Volume per atom and density, crystals of three elements

This table gives 17 crystals of three elements with their volume per atom and density, calculated in VASP with PBE.

```json
[
  {"crystal": "Ta12GaGe3", "structure": "Fm-3", "volume per atom (Å³)": 17.39, "density (g/cm³)": 14.67},
  {"crystal": "FeW2B2", "structure": "Immm", "volume per atom (Å³)": 10.38, "density (g/cm³)": 14.24},
  {"crystal": "Zr2HfNi3", "structure": "Amm2", "volume per atom (Å³)": 16.61, "density (g/cm³)": 8.95},
  {"crystal": "Mn2FeCo", "structure": "P4/mmm", "volume per atom (Å³)": 11.37, "density (g/cm³)": 8.20},
  {"crystal": "ZrCoAs", "structure": "P-42m", "volume per atom (Å³)": 17.34, "density (g/cm³)": 7.19},
  {"crystal": "Ni2SiGe", "structure": "Pmn2_1", "volume per atom (Å³)": 12.98, "density (g/cm³)": 6.98},
  {"crystal": "ZrNiP", "structure": "P-62m", "volume per atom (Å³)": 14.41, "density (g/cm³)": 6.95},
  {"crystal": "AgTeSe2", "structure": "I4/mmm", "volume per atom (Å³)": 23.97, "density (g/cm³)": 6.81},
  {"crystal": "LiBeBi", "structure": "P4/nmm", "volume per atom (Å³)": 19.21, "density (g/cm³)": 6.48},
  {"crystal": "ZnSnTe2", "structure": "I4/mcm", "volume per atom (Å³)": 28.74, "density (g/cm³)": 6.35},
  {"crystal": "TiTaAl4", "structure": "Amm2", "volume per atom (Å³)": 16.05, "density (g/cm³)": 5.81},
  {"crystal": "ZrTiSi2", "structure": "Pmmm", "volume per atom (Å³)": 16.39, "density (g/cm³)": 4.94},
  {"crystal": "Mg5CdO6", "structure": "C2/m", "volume per atom (Å³)": 10.36, "density (g/cm³)": 4.41},
  {"crystal": "Be4TeSe7", "structure": "F-43m", "volume per atom (Å³)": 24.52, "density (g/cm³)": 4.04},
  {"crystal": "CaBe2As2", "structure": "P-3m1", "volume per atom (Å³)": 17.85, "density (g/cm³)": 3.87},
  {"crystal": "Al10NiMo", "structure": "P312", "volume per atom (Å³)": 15.32, "density (g/cm³)": 3.83},
  {"crystal": "NbSi5C6", "structure": "P3m1", "volume per atom (Å³)": 11.13, "density (g/cm³)": 3.80}
]
```

- Here density says little about volume per atom.
- Density equals mean atomic mass over volume per atom, times 1.6605 to convert from u/Å³ to g/cm³.
- The volume per atom of ZnSnTe2, 28.74 Å³, is the largest in the table. That of Mg5CdO6, 10.36 Å³, is the smallest.
- Mean volume per atom: 25.74 Å³ for the 3 crystals that contain tellurium, 14.77 Å³ for the others.